## Exercise: maximum zone-centre phonon frequency without LO shift, minimum optical phonon frequency and volume per atom for a set of crystals of space group P6/mmm

In the table, 11 crystals of space group P6/mmm appear with their maximum zone-centre phonon frequency without LO shift, minimum optical phonon frequency and volume per atom. Each value was calculated with PBEsol in VASP.

| crystal | max. phonon at Γ, no LO shift (cm⁻¹) | min. optical phonon at Γ (cm⁻¹) | volume per atom (Å³) |
|---|---|---|---|
| ThZn2 | 195 | 109.6 | 20.68 |
| Nb | 202 | −174.8 | 17.79 |
| LaZn5 | 219 | 83.2 | 17.42 |
| SrGa2Ir3 | 275 | −90.4 | 17.48 |
| HfP2 | 297 | 108.2 | 15.60 |
| LaTiAl4 | 375 | 117.7 | 19.65 |
| ThAl2 | 396 | 149.7 | 22.81 |
| SrSi2 | 417 | −37.5 | 22.11 |
| YSi2 | 418 | 136.7 | 18.61 |
| LaNi3B2 | 523 | 124.1 | 11.49 |
| Lu2O3 | 691 | 102.3 | 16.60 |

In this set, the volume per atom ranged from 11.49 Å³ for LaNi3B2 to 22.81 Å³ for ThAl2. Knowing the volume per atom of a crystal in this set did not tell us much about its maximum zone-centre phonon frequency without LO shift. Averaged over the 3 crystals that contain lanthanum, the volume per atom was 16.19 Å³. The remaining crystals averaged 18.96 Å³.

In the table of phonon frequencies, a negative value stood for an imaginary frequency, which meant that the structure was not stable in this form.